# Computed effective electron mass and band gap of crystals of three elements

The effective electron mass and band gap in the following table were computed in VASP with r2SCAN+rVV10, for 7 crystals of three elements. The structures used here come from an earlier relaxation with HSE06+D3, not with the method used for these values.

| crystal | electron mass (mₑ) | band gap (eV) |
|---|---|---|
| In2TeSe (P-3m1) | 0.108 | 0.64 |
| YSiTe3 (P-31m) | 0.442 | 1.14 |
| AlSbCl6 (C2/m) | 5.225 | 3.91 |
| AlSbI6 (C2/m) | 1.196 | 2.42 |
| P2Te2S (R-3m) | 0.099 | 0.41 |
| AlSbBr6 (C2/m) | 2.286 | 3.16 |
| As2Te2S (R-3m) | 0.106 | 0.75 |

Crystals with a larger band gap mostly have a larger effective electron mass as well. This does not hold for As2Te2S and In2TeSe. Although As2Te2S has a larger band gap, 0.75 eV against 0.64 eV, its effective electron mass of 0.106 mₑ is smaller than the 0.108 mₑ of In2TeSe.